# Data on density and lattice parameter c for crystals of space group I-42m that contain antimony

The table lists the density and lattice parameter c of 8 crystals of space group I-42m that contain antimony, calculated with LDA in GPAW 26.7.0.

```
crystal,density (g/cm³),c (Å)
In4GeSb2Se,5.8,12.553
AlIn3Sb4,5.6,12.685
AlGaIn2Sb4,5.5,12.512
Ga4GeSb2Se,5.5,11.762
In4SbP3,5.3,11.912
Al3GaSb4,4.7,12.178
NaAg2SbS4,4.3,10.272
Al4GeSb2Se,4.1,11.823
```

AlIn3Sb4 has the largest lattice parameter c in the table at 12.685 Å, while NaAg2SbS4 has the smallest at 10.272 Å. Crystals with a larger lattice parameter c tend to have a higher density as well. Compared with Ga4GeSb2Se, Al3GaSb4 has a larger lattice parameter c, 12.178 Å against 11.762 Å, and nevertheless a lower density, 4.7 g/cm³ against 5.5 g/cm³. The 4 crystals that contain indium have a mean lattice parameter c of 12.416 Å, the others one of 11.509 Å. In4SbP3 and Al4GeSb2Se have nearly the same lattice parameter c (11.912 Å and 11.823 Å) but clearly different densities (5.3 g/cm³ and 4.1 g/cm³). Along the series Al4GeSb2Se 11.823 Å, Ga4GeSb2Se 11.762 Å, In4GeSb2Se 12.553 Å, where one element moves down its group, the lattice parameter c does not change monotonically.